Maximum atomic spin moment and mean nearest-neighbour distance of crystals that contain manganese

For 10 crystals that contain manganese, maximum atomic spin moment and mean nearest-neighbour distance were computed. The method was AM05, and the program was Quantum ESPRESSO 7.5. The table shows the results. No calculation is needed for the mean atomic mass. The formula gives it.

```
crystal    structure  max. spin moment of an atom (μB)  mean atomic mass (u)  mean nearest-neighbour distance (Å)
MnHg       CsCl type                              3.62                127.76                                2.800
MnAu       CsCl type                              3.74                125.95                                2.714
MnTe       NiAs type                              3.79                 91.27                                2.787
MnPd       CsCl type                              3.82                 80.68                                2.655
Ba2MnWO6       Fm-3m                              4.05                 60.94                                2.144
MnZn       CsCl type                              2.69                 60.16                                2.536
Mn3InC         Pm-3m                              1.25                 58.33                                2.086
MnNi3     Cu3Au type                              2.85                 57.75                                2.467
NbMn2Al      Heusler                              1.12                 57.44                                2.564
Mn4N           Pm-3m                              2.44                 46.75                                1.992
```

- A larger mean nearest-neighbour distance mostly goes with a higher mean atomic mass.
- NbMn2Al does not follow this. Its mean nearest-neighbour distance is larger than that of Ba2MnWO6, 2.564 Å against 2.144 Å. Yet its mean atomic mass is lower: 57.44 u against 60.94 u.
- MnHg has the largest mean nearest-neighbour distance in the table, 2.800 Å. The smallest mean nearest-neighbour distance belongs to Mn4N, with 1.992 Å.